Crystals that contain sulfur, calculated volume per atom and band gap

All values in this table were calculated with LDA+SOC, using VASP 6.6.1. It covers the volume per atom and band gap of 8 crystals that contain sulfur.

```
crystal     structure  volume per atom (Å³)  band gap (eV)
Li2S     antifluorite                  14.6          3.104
SiS2         P4_2/nmc                  19.8          1.331
HfS2        CdI2 type                  20.7          0.561
GeS2         P4_2/nmc                  20.8          1.003
SnS2        CdI2 type                  21.7          1.044
SnS         rock salt                  23.1          0.213
SnS2         P4_2/nmc                  24.0          0.672
PbS2         P4_2/nmc                  24.4          0.000
```

Crystals with a larger volume per atom generally had a smaller band gap. The trend did not hold for SnS2 (CdI2 type) compared with HfS2. Although SnS2 (CdI2 type) had the larger volume per atom (21.7 Å³ versus 20.7 Å³), its band gap (1.044 eV) was larger than that of HfS2 (0.561 eV).

Of all entries, PbS2 had the largest volume per atom (24.4 Å³) and Li2S the smallest (14.6 Å³). The mean volume per atom was 22.9 Å³ among the 3 crystals that contain tin and 20.1 Å³ among the rest. Replacing one element by the next one down its group raised the volume per atom each time (SiS2 19.8 Å³, GeS2 20.8 Å³, SnS2 (P4_2/nmc) 24.0 Å³, PbS2 24.4 Å³).